For 6 crystals with the wurtzite structure, the minimum optical phonon frequency, maximum zone-centre phonon frequency without LO shift and lattice parameter c were calculated with BLYP. The calculations were run in VASP, and the results are collected in the table below. The mean atomic mass requires no calculation of the crystal. It is fixed by the composition.

```
crystal  min. optical phonon at Γ (cm⁻¹)  mean atomic mass (u)  max. phonon at Γ, no LO shift (cm⁻¹)  c (Å)
AlN                               244.93                    20                                   709   5.06
BP                                227.57                    21                                   771   5.36
AlP                               116.48                    29                                   412   6.45
GaP                                82.57                    50                                   337   6.51
InP                                54.14                    73                                   295   7.04
AlSb                               53.21                    74                                   298   7.36
```

The order by minimum optical phonon frequency is the exact reverse of the order by lattice parameter c, without exception. The series BP 5.36 Å, AlP 6.45 Å, GaP 6.51 Å, InP 7.04 Å shows the lattice parameter c increasing steadily as one element moves down its group.